### Table of density of states near the Fermi level and maximum atomic spin moment for point defects in crystals that contain iron

Listed here are 14 point defects in crystals that contain iron with their density of states near the Fermi level and maximum atomic spin moment. The values come from calculations with PBE, run in VASP.

```
crystal,crystal structure,defect,DOS within 0.4 eV of the Fermi level (states/eV per atom),max. spin moment of an atom (μB)
FeNiB2,Pmn2_1,"C-doped, cell of 32 atoms",0.54,0.643
VFeB2,Amm2,"Pt-doped, cell of 28 atoms",0.58,1.741
Fe2WB3,Amm2,"W vacancy, cell of 35 atoms",0.60,1.791
NaFeAs,P4/nmm,"Na vacancy, cell of 23 atoms",0.68,0.316
FeRu2Si,Heusler,"Pd-doped, cell of 32 atoms",0.70,3.001
Fe3Ge,Cu3Au type,"Ge vacancy, cell of 31 atoms",0.73,2.338
Fe3Co4Ni5,Pmmm,20% Ga,0.93,2.701
Mn3Fe3Ge2,Amm2,16.7% Co,0.95,2.034
Fe5Co2,Fmmm,"25% Pt, +1.2% biaxial strain in the (001) plane",0.97,2.699
Fe4AsP,P4mm,"Sn-doped, cell of 24 atoms",0.98,2.486
MnFeNiPt,Pmm2,"Pb-doped, cell of 32 atoms",0.99,3.490
AlFe,CsCl type,"Al-on-Fe antisite, cell of 32 atoms",0.99,1.317
MnFe7N2,P4/mmm,"N vacancy, cell of 39 atoms",1.03,3.617
Fe2Ni3,R-3m,4.76% Mn,1.18,3.312
```

The N vacancy in MnFe7N2 shows the largest maximum atomic spin moment in the table (3.617 μB), while the Na vacancy in NaFeAs shows the smallest (0.316 μB). The density of states near the Fermi level and the maximum atomic spin moment mostly rise together in this table. Compared with Pd-doped FeRu2Si, the Al-on-Fe antisite in AlFe has a higher density of states near the Fermi level, 0.99 states/eV per atom against 0.70 states/eV per atom. Even so, its maximum atomic spin moment of 1.317 μB is smaller than that of Pd-doped FeRu2Si, 3.001 μB. A mean maximum atomic spin moment of 1.392 μB holds for the 3 crystals that contain boron. For the remaining crystals it is 2.483 μB.